Table of effective hole mass, effective electron mass and band gap, crystals of three elements

For 6 crystals of three elements, the effective hole mass, effective electron mass and band gap were calculated with PBE+U using SIESTA 5.4.2. The results are collected in the following table. The geometries were not relaxed in these calculations but taken from an earlier relaxation with r2SCAN. The mean atomic mass listed in the table is not a calculated result. It follows directly from the chemical formula.

\begin{tabular}{lrrrrr}
\hline
crystal & structure & hole mass (mₑ) & mean atomic mass (u) & electron mass (mₑ) & band gap (eV) \\
\hline
CaCu2O2 & I4\_1/amd & 0.7 & 39.8 & 0.46 & 2.02 \\
BaCu2O2 & I4\_1/amd & 1.0 & 59.3 & 0.37 & 1.76 \\
TiSiO4 & P-3m1 & 1.2 & 23.3 & 1.40 & 3.66 \\
HfSiO4 & P-3m1 & 1.4 & 45.1 & 1.02 & 4.14 \\
SnSiO4 & P-3m1 & 2.1 & 35.1 & 0.46 & 1.68 \\
ZrHf3O8 & Immm & 2.3 & 62.9 & 0.86 & 3.69 \\
\hline
\end{tabular}

A larger band gap generally goes together with a larger effective electron mass in this table. The tendency does not hold for BaCu2O2 and SnSiO4. Although the band gap of BaCu2O2 is larger (1.76 eV, compared with 1.68 eV), its effective electron mass of 0.37 mₑ is smaller than the 0.46 mₑ of SnSiO4. The band gap ranges from 1.68 eV for SnSiO4 to 4.14 eV for HfSiO4.